### Formation energy, density and mean nearest-neighbour distance for a set of crystals that contain zirconium

For 12 crystals that contain zirconium, the following table gives the formation energy, density and mean nearest-neighbour distance as calculated with r2SCAN in VASP.

| crystal | structure | formation energy (eV/atom) | density (g/cm³) | mean nearest-neighbour distance (Å) |
|---|---|---|---|---|
| ZrTa5NiGe2 | Amm2 | -0.328 | 13.062 | 2.622 |
| Zr3Pd5 | P4/mmm | -0.778 | 9.511 | 2.799 |
| ZrWSiGe | Pmm2 | -0.159 | 9.193 | 2.560 |
| Zr5AgSn3 | P6_3/mcm | -0.556 | 7.802 | 2.931 |
| ZrPdGe | half-Heusler | -0.863 | 7.772 | 2.657 |
| ZrGa2 | Cmmm | -0.620 | 7.214 | 2.761 |
| ZrHfSi3Ge | Cm | -0.585 | 7.009 | 2.579 |
| Zr2Ti3N5 | C2/m | -1.931 | 6.199 | 2.139 |
| ZrSnO4 | I4_1md | -2.787 | 6.037 | 2.074 |
| Ba2SrCaZr4O12 | I4/mmm | -3.589 | 5.496 | 2.245 |
| SrZrAl2O6 | I-42m | -3.355 | 5.384 | 1.979 |
| Rb2ZrCl6 | Fm-3m | -2.271 | 2.979 | 2.723 |

The table shows a general tendency for the density to increase along with the formation energy, although not in every case. The tendency does not hold for Zr5AgSn3 and Zr3Pd5. With -0.556 eV/atom against -0.778 eV/atom, Zr5AgSn3 has the higher formation energy, yet its density is lower: 7.802 g/cm³ against 9.511 g/cm³. Averaged over the 3 crystals that contain oxygen, the formation energy is -3.244 eV/atom, compared with -0.899 eV/atom for the rest.